## Band gaps of crystals that contain copper

This table presents the band gaps of 11 crystals that contain copper. The values were computed with HSEsol using VASP 6.6.1. The atomic positions and cell shapes had been optimized beforehand with r2SCAN. Unlike the other columns, the mean atomic mass is determined by the formula alone and was not calculated.

| crystal | structure | mean atomic mass (u) | band gap (eV) |
|---|---|---|---|
| Cu7AgO4 | P2/m | 51.4 | 1.832 |
| NaCu2Br3 | Cmcm | 65.0 | 2.922 |
| TlCuSe2 | I-42d | 106.5 | 0.000 |
| Cu3AgBr4 | Pm-3m | 77.3 | 1.603 |
| CdCu2SnTe4 | I-42m | 108.6 | 0.579 |
| Cu2S | Pn-3m | 53.1 | 2.623 |
| CdCu2SiTe4 | I-42m | 97.2 | 1.152 |
| CuBiTe2 | R-3m | 131.9 | 0.000 |
| CuAg2AsS4 | I-4 | 60.3 | 1.302 |
| ScCu3Se3 | R-3 | 67.5 | 1.657 |
| TlCu7O4 | P2/m | 59.4 | 1.223 |

A mean band gap of 0.577 eV is found for the 3 entries that contain tellurium, against 1.645 eV for the rest of the table. A higher mean atomic mass is usually accompanied by a smaller band gap in this table. An exception is ScCu3Se3 compared with TlCu7O4. Its mean atomic mass is higher: 67.5 u versus 59.4 u. Its band gap is larger: 1.657 eV versus 1.223 eV.